**Table: Fermi velocity, mean nearest-neighbour distance and density of crystals of three elements**

The following table covers 11 crystals of three elements. It shows their calculated Fermi velocity, mean nearest-neighbour distance and density, obtained with r2SCAN in VASP 6.6.1.

```
crystal     structure  mean Fermi velocity (×10⁵ m/s)  mean nearest-neighbour distance (Å)  density (g/cm³)
InPbSe2        P4/mmm                            6.32                                3.017            7.229
Cu2AgPt          Pmm2                            7.35                                2.587           12.739
TaGe2Sb           R3m                            3.65                                2.646            8.958
Nb2AsP          P-6m2                            3.40                                2.573            7.154
VMoC             P3m1                            4.84                                2.054            7.555
TaNiSi   half-Heusler                            4.02                                2.438            9.959
HfWC2            Pmm2                            3.17                                2.220           13.779
HfCoSi   half-Heusler                            2.34                                2.488            9.295
Ga2SbN          P-4m2                            6.19                                2.201            6.046
CoNiO2           R-3m                            3.96                                1.832            6.566
ZrTaN2          P-3m1                            5.15                                2.245           10.729
```

The largest mean nearest-neighbour distance in this set belongs to InPbSe2, and the smallest mean nearest-neighbour distance belongs to CoNiO2. Their values are 3.017 Å and 1.832 Å. Knowing the mean nearest-neighbour distance of a crystal here tells us little about its density. The two are not clearly related. Although HfWC2 and Ga2SbN agree closely in mean nearest-neighbour distance (2.220 Å against 2.201 Å), they differ clearly in density. The values are 13.779 g/cm³ and 6.046 g/cm³.